# Films that contain platinum: work function, maximum atomic spin moment and density of states near the Fermi level

Listed below are the work function, maximum atomic spin moment and density of states near the Fermi level of 9 films that contain platinum, as calculated with r2SCAN in the unnamed plane-wave code. Before these calculations, the crystal structures had been relaxed with PBEsol.

```json
[
  {"crystal": "MnPt3(111)", "crystal structure": "Cu3Au type", "film": "20.1 Å", "work function (eV)": 5.2, "max. spin moment of an atom (μB)": 4.2, "DOS within 0.2 eV of the Fermi level (states/eV per atom)": 0.709},
  {"crystal": "MnFeNiPt(110)", "crystal structure": "P4mm", "film": "11.4 Å", "work function (eV)": 4.6, "max. spin moment of an atom (μB)": 4.1, "DOS within 0.2 eV of the Fermi level (states/eV per atom)": 0.614},
  {"crystal": "Mn2PtRuP2(100)", "crystal structure": "Pmn2_1", "film": "3.6 Å", "work function (eV)": 4.5, "max. spin moment of an atom (μB)": 3.9, "DOS within 0.2 eV of the Fermi level (states/eV per atom)": 0.455},
  {"crystal": "Fe3Pt(111)", "crystal structure": "Cu3Au type", "film": "4.2 Å", "work function (eV)": 4.9, "max. spin moment of an atom (μB)": 3.2, "DOS within 0.2 eV of the Fermi level (states/eV per atom)": 0.795},
  {"crystal": "Fe3Co4Ni6Pt2(100)", "crystal structure": "–", "film": "11 Å, Pt at the surface", "work function (eV)": 5.2, "max. spin moment of an atom (μB)": 3.0, "DOS within 0.2 eV of the Fermi level (states/eV per atom)": 0.921},
  {"crystal": "Co2Ni2Pt(11-20)", "crystal structure": "R3m", "film": "5.1 Å", "work function (eV)": 4.6, "max. spin moment of an atom (μB)": 2.1, "DOS within 0.2 eV of the Fermi level (states/eV per atom)": 0.850},
  {"crystal": "NiPt3(001)", "crystal structure": "C2/c", "film": "8.9 Å", "work function (eV)": 5.5, "max. spin moment of an atom (μB)": 1.2, "DOS within 0.2 eV of the Fermi level (states/eV per atom)": 0.975},
  {"crystal": "Ni5Pd3Pt2(110)", "crystal structure": "–", "film": "9 Å, Pt at the surface", "work function (eV)": 5.3, "max. spin moment of an atom (μB)": 1.1, "DOS within 0.2 eV of the Fermi level (states/eV per atom)": 1.135},
  {"crystal": "Ni2Pt(001)", "crystal structure": "Immm", "film": "3.9 Å", "work function (eV)": 4.2, "max. spin moment of an atom (μB)": 1.0, "DOS within 0.2 eV of the Fermi level (states/eV per atom)": 1.028}
]
```

- The largest maximum atomic spin moment in the table belongs to MnPt3(111), at 4.2 μB, and the smallest to Ni2Pt(001), at 1.0 μB.
- A larger maximum atomic spin moment usually comes with a lower density of states near the Fermi level in this table, with some exceptions.
- Against this tendency, MnPt3(111) has a larger maximum atomic spin moment than Mn2PtRuP2(100) (4.2 μB against 3.9 μB) but a higher density of states near the Fermi level (0.709 states/eV per atom against 0.455 states/eV per atom).
- A mean maximum atomic spin moment of 4.1 μB is found for the 3 crystals that contain manganese, and one of 1.9 μB for all others.